Table of defect formation energy and density of states near the Fermi level for point defects in crystals that contain carbon

The table lists 13 point defects in crystals that contain carbon with their defect formation energy and density of states near the Fermi level. All values were calculated with r2SCAN in GPAW.

| crystal | crystal structure | defect | defect formation energy (eV) | DOS within 0.4 eV of the Fermi level (states/eV per atom) |
|---|---|---|---|---|
| Nb2CN | Imm2 | N-on-C antisite, cell of 32 atoms | −2.153 | 0.46 |
| TiWMoC2 | R3m | H interstitial, cell of 36 atoms | −0.387 | 0.54 |
| TaNbCN | R3m | Ta-on-Nb antisite, cell of 28 atoms | 0.120 | 0.28 |
| TiTaNbC3 | I4mm | C vacancy (next to 1 Nb, 4 Ta and 1 Ti), cell of 29 atoms | 0.660 | 0.30 |
| HfTa3C4 | Pm-3m | C vacancy (next to 2 Hf and 4 Ta), cell of 31 atoms | 0.972 | 0.29 |
| Hf2CN | R-3m | C-on-N antisite, cell of 28 atoms | 1.552 | 0.21 |
| Nb3MoCN2 | I4mm | Nb vacancy (5-fold site), cell of 34 atoms | 2.457 | 0.50 |
| Si4GeSnC4 | P3m1 | C vacancy (site 3 of 4), cell of 29 atoms | 2.786 | 0.10 |
| Zr2CS | P6_3/mmc | C vacancy, cell of 31 atoms | 3.467 | 0.33 |
| Ta2VC3 | P-3m1 | Ta vacancy, cell of 23 atoms | 4.054 | 0.32 |
| TiNbAlC | P-3m1 | Ti vacancy, cell of 31 atoms | 5.909 | 0.49 |
| TiVC2 | R-3m | V vacancy, cell of 27 atoms | 6.390 | 0.31 |
| Hf2Ta3C5 | R-3m | Hf vacancy, cell of 29 atoms | 7.467 | 0.25 |

No clear pattern connects the density of states near the Fermi level with the defect formation energy in this table.

We treat the defects as neutral. Atoms are exchanged with the pure elements in the energies given.